Table of formation energy and band gap for crystals that contain magnesium

Here 9 crystals that contain magnesium are compared by their formation energy and band gap, each value calculated with PBE as implemented in Quantum ESPRESSO. Compared with measurement, band gaps from PBE are usually too small.

| crystal | structure | formation energy (eV/atom) | band gap (eV) |
|---|---|---|---|
| MgWH2O5 | P-1 | -1.954 | 4.7 |
| Ba3MgS4 | Pm-3m | -1.737 | 0.7 |
| MgSn3S4 | R-3m | -0.627 | 0.0 |
| MgPb | R-3m | -0.060 | 0.0 |
| Mg3Cu5O8 | Pm | -1.193 | 0.0 |
| MgHgSe2 | P6_3mc | -0.707 | 0.2 |
| Y2MgSnS6 | P-6m2 | -1.287 | 0.0 |
| MgCdGe2O4 | Pm | -1.380 | 2.0 |
| Mg2ZnCdO4 | Imm2 | -1.836 | 0.6 |

As a rule, though not without exceptions, a higher formation energy goes with a smaller band gap in this table. Compare MgHgSe2 with Y2MgSnS6. With -0.707 eV/atom against -1.287 eV/atom, MgHgSe2 has the higher formation energy, and still its band gap is larger: 0.2 eV against 0.0 eV. The 4 crystals that contain oxygen have a mean band gap of 1.8 eV. The others average 0.2 eV.